## Table of electron mean free path at 300 K and basal-plane phonon-limited resistivity at 300 K for crystals that contain hafnium

In the following table you will find 7 crystals that contain hafnium together with their electron mean free path at 300 K and basal-plane phonon-limited resistivity at 300 K. All of these numbers were calculated with PBEsol in the unnamed code.

| crystal | structure | electron mean free path at 300 K (nm) | basal-plane phonon-limited resistivity at 300 K (μΩ cm) |
|---|---|---|---|
| Zr2Hf2O | P4/mmm | 6.2 | 18.45 |
| Hf2Al3Rh | R-3m | 4.4 | 47.59 |
| HfTa2C3 | P-3m1 | 6.4 | 17.09 |
| HfTi2CN2 | P3m1 | 4.7 | 20.81 |
| Zr2HfC3 | I4/mmm | 22.4 | 17.30 |
| Hf2InC | R3m | 19.0 | 8.67 |
| HfVWC2 | R3m | 8.1 | 20.50 |

- I find the longest electron mean free path at 300 K for Zr2HfC3, 22.4 nm, and the shortest for Hf2Al3Rh, 4.4 nm.
- A longer electron mean free path at 300 K usually goes with a lower basal-plane phonon-limited resistivity at 300 K here.
- Compare Zr2HfC3 with HfTa2C3. Although Zr2HfC3 has the longer electron mean free path at 300 K, 22.4 nm against 6.4 nm, its basal-plane phonon-limited resistivity at 300 K of 17.30 μΩ cm is higher than that of HfTa2C3, 17.09 μΩ cm.